# Calculated maximum shift of a host atom, outward shift of the neighbours and defect formation energy for nitrogen vacancies

Each row holds one of 18 nitrogen vacancies, with its maximum shift of a host atom, outward shift of the neighbours and defect formation energy as calculated by SevenNet-l3i5 in SevenNet.

```
crystal     crystal structure                                                    defect  max. shift of a host atom (Å)  mean outward shift of neighbours (Å)  defect formation energy (eV)
Si2GeN4                P2_1/m                 N vacancy (site 3 of 4), cell of 27 atoms                           0.40                                 -0.13                           3.9
TiGa3N4                 Pm-3m       N vacancy (next to 4 Ga and 2 Ti), cell of 31 atoms                           0.15                                 -0.08                           1.8
SiGe4SnN8                C2/m       N vacancy (next to 3 Ge and 1 Sn), cell of 27 atoms                           0.60                                 -0.06                           1.2
AlGa2N3                P6_3mc       N vacancy (next to 3 Al and 1 Ga), cell of 35 atoms                           0.29                                 -0.05                           5.8
Al2GaN3                  P3m1                N vacancy (next to 4 Al), cell of 23 atoms                           0.10                                 -0.04                           6.4
ZrHf3N4                 Pm-3m       N vacancy (next to 4 Hf and 2 Zr), cell of 31 atoms                           0.05                                 -0.02                           2.9
Sc3Al4GaN8                 Cm                 N vacancy (site 4 of 8), cell of 31 atoms                           0.07                                 -0.02                           4.5
ZrTi2N3                I4/mmm       N vacancy (next to 2 Ti and 4 Zr), cell of 29 atoms                           0.06                                  0.00                           2.8
ZrHfN2                  P-3m1       N vacancy (next to 3 Hf and 3 Zr), cell of 31 atoms                           0.07                                  0.01                           3.3
Zr3NbN4                  Cmmm       N vacancy (next to 1 Nb and 5 Zr), cell of 31 atoms                           0.07                                  0.01                           3.0
Hf4Nb2C3N3                 Pm                 N vacancy (site 1 of 3), cell of 23 atoms                           0.04                                  0.01                           2.9
YSc2InN4                 C2/m  N vacancy (next to 2 In, 3 Sc and 1 Y), cell of 31 atoms                           0.22                                  0.02                           2.1
Zr4Al2CN                P-3m1                               N vacancy, cell of 31 atoms                           0.05                                  0.05                           3.7
Sc5Al3N8                P-6m2                 N vacancy (site 2 of 5), cell of 47 atoms                           0.24                                  0.07                           3.2
Sc7AlN8                  C2/m                 N vacancy (site 3 of 4), cell of 31 atoms                           0.14                                  0.12                           3.5
Sc4InN5                  R-3m                 N vacancy (site 3 of 3), cell of 29 atoms                           0.13                                  0.13                           3.4
ScN                 rock salt                               N vacancy, cell of 31 atoms                           0.13                                  0.13                          -0.5
YSc3AlN5                  R3m                 N vacancy (site 3 of 5), cell of 29 atoms                           0.23                                  0.17                           2.7
```

At 0.17 Å, the outward shift of the neighbours of the N vacancy in YSc3AlN5 is the largest in the table. The N vacancy in Si2GeN4 sits at the other end with -0.13 Å. Across these crystals, the defect formation energy and the outward shift of the neighbours do not relate in any obvious pattern. Each defect energy describes a neutral defect whose atoms come from or go to the pure elements.